Below are ionisation energy, surface energy and minimum direct gap of 12 films that contain silver. All values come from PBEsol calculations run in GPAW.

| crystal | crystal structure | film | ionisation energy (eV) | surface energy (J/m²) | minimum direct gap (eV) |
|---|---|---|---|---|---|
| AgCl(10-10) | wurtzite | 14.5 Å | 6.4 | 0.00 | 1.39 |
| Cs2InAgF6(110) | Fm-3m | 9.6 Å | 6.1 | 0.30 | 2.13 |
| Ag5Br2Cl3(100) | Immm | 7.8 Å | 5.6 | 0.35 | 0.95 |
| GaAgTe2(110) | I-42d | 4.4 Å | 5.6 | 0.28 | 1.84 |
| AgBiS2(11-20) | R-3m | 4.1 Å | 5.4 | 0.18 | 2.25 |
| AgI(110) | rock salt | 8.5 Å | 5.2 | 0.27 | 1.03 |
| In2CuAgS4(100) | I-4 | 11.2 Å | 5.1 | 0.81 | 1.06 |
| AlGaAg2As2I2(100) | C2 | 9.2 Å | 4.9 | 0.46 | 0.84 |
| Ag2SnTe3(100) | Imm2 | 4.6 Å | 4.8 | 0.27 | 0.63 |
| KY2AgO4(010) | C2/m | 6.8 Å | 4.1 | 0.91 | 2.64 |
| NaSc2AgO4(010) | C2/m | 4.8 Å | 3.9 | 1.43 | 1.60 |
| BaAgAs(11-20) | P6_3/mmc | 4.6 Å | 3.4 | 0.75 | 0.81 |

- In most cases a higher surface energy comes with a lower ionisation energy.
- Ag5Br2Cl3(100) and Ag2SnTe3(100) run against this: Ag5Br2Cl3(100) has the higher surface energy (0.35 J/m² against 0.27 J/m²), yet its ionisation energy is higher, 5.6 eV against 4.8 eV.
- The surface energy spans 0.00 J/m² (AgCl(10-10)) to 1.43 J/m² (NaSc2AgO4(010)).